## Calculated distance to the site's neighbours and change in volume per atom of point defects in crystals that contain indium

Calculations with PBEsol in GPAW gave the distance to the site's neighbours and change in volume per atom of 11 point defects in crystals that contain indium. The table shows the results.

\begin{tabular}{lrrrr}
\hline
crystal & crystal structure & defect & mean distance to neighbours (Å) & change in volume (\%) \\
\hline
InAlN2 & P3m1 & 25\% C & 2.0476 & 4.165 \\
ScInN2 & Pmm2 & 8.33\% C & 2.3050 & 0.905 \\
Ga5InAs6 & Pmm2 & Si-doped, cell of 24 atoms & 2.4169 & 0.424 \\
GaInAs2 & R3m & 25\% Zn, −1\% biaxial strain in the (0001) plane & 2.4359 & -1.754 \\
Ga2InAs3 & Cmc2\_1 & Ge-doped, cell of 24 atoms & 2.5124 & 0.682 \\
GaIn2As3 & I-4m2 & 10\% Cd & 2.5922 & -0.389 \\
GaIn3S6 & R3 & Sn-doped, cell of 30 atoms & 2.6437 & 1.011 \\
Ga2In2SbAs3 & R3m & Sn-doped, cell of 32 atoms & 2.6472 & 0.838 \\
Ga3In2As5 & I-4m2 & Sn-doped, cell of 30 atoms & 2.6553 & 2.357 \\
GaInSbAs & Pmm2 & 25\% Cd, −1.5\% biaxial strain in the (001) plane & 2.6688 & 0.456 \\
In2SeS2 & Cc & 25\% Br & 2.9693 & 7.175 \\
\hline
\end{tabular}

Of all crystals here, In2SeS2 with 25% Br has the largest change in volume per atom, with 7.175 %. At the other end is GaInAs2 with 25% Zn, with -1.754 %. Knowing the change in volume per atom of a crystal here says little about its distance to the site's neighbours. Among these crystals, 8 contain gallium. Their mean change in volume per atom is 0.453 %. For the rest it is 4.082 %.